### Surface energy and work function of films that contain platinum

Each row of the table is one of 9 films that contain platinum, and the columns give the surface energy and work function. All values come from calculations with PBE, run in VASP.

| crystal | crystal structure | film | surface energy (J/m²) | work function (eV) |
|---|---|---|---|---|
| ZnGa8Pt(010) | C222 | 11.5 Å | 0.59 | 4.02 |
| VCrPt4(100) | C2/m | 16.8 Å | 1.96 | 5.01 |
| NiPt(110) | P4/mmm | 9.6 Å | 2.02 | 5.28 |
| Pd2Pt4Ge3(010) | Amm2 | 5.8 Å | 1.29 | 4.72 |
| MgPtO2(11-20) | R-3m | 8.9 Å | 0.91 | 4.44 |
| Zr2NiPtSn2(11-20) | R3m | 6.7 Å | 1.75 | 4.21 |
| HfPtGe2(100) | Pmn2_1 | 3.9 Å | 1.12 | 4.50 |
| GaInPt(110) | half-Heusler | 8.8 Å | 0.77 | 4.29 |
| Al2NiPt(110) | Pmmm | 6.4 Å | 1.25 | 4.72 |

In most cases, a crystal whose surface energy is higher also has a work function that is larger, although there are exceptions. Compare Zr2NiPtSn2(11-20) with HfPtGe2(100). Although Zr2NiPtSn2(11-20) has the higher surface energy (1.75 J/m², against 1.12 J/m² for HfPtGe2(100)), its work function of 4.21 eV is smaller than the 4.50 eV of HfPtGe2(100). Of all crystals in the table, NiPt(110) has the highest surface energy (2.02 J/m²) and ZnGa8Pt(010) the lowest (0.59 J/m²). If the table is split into the 3 crystals that contain nickel and the rest, the mean surface energy is 1.67 J/m² for the first group and 1.11 J/m² for the second.